Calculated values only: minimum direct gap and mean nearest-neighbour distance of 10 crystals that contain oxygen, obtained with VASP at the PBE level.

```
crystal     structure  minimum direct gap (eV)  mean nearest-neighbour distance (Å)
YCoO3            Pnma                      0.3                               2.0044
Li2PtP2O7        Imma                      1.0                               1.6565
Ca2In2O5         Ima2                      1.0                               2.1486
ZnGa4CdO8       F-43m                      1.9                               2.0320
Rb2SnO2    P2_12_12_1                      2.2                               2.3825
ScPb2SbO6        Imm2                      2.9                               2.1048
BaZr2SnO6      P4/mmm                      3.1                               2.2692
GaHO2            Pnnm                      3.1                               1.4152
KAlMo2O8        P-3m1                      3.9                               1.8787
Sc2TiGeO7          Cm                      4.1                               1.8507
```

The mean nearest-neighbour distance and the minimum direct gap do not follow each other in any clear way here. The mean nearest-neighbour distance hardly separates YCoO3 (2.0044 Å) from ZnGa4CdO8 (2.0320 Å), yet the minimum direct gap does: 0.3 eV against 1.9 eV. Of all entries, Rb2SnO2 has the largest mean nearest-neighbour distance (2.3825 Å) and GaHO2 the smallest (1.4152 Å).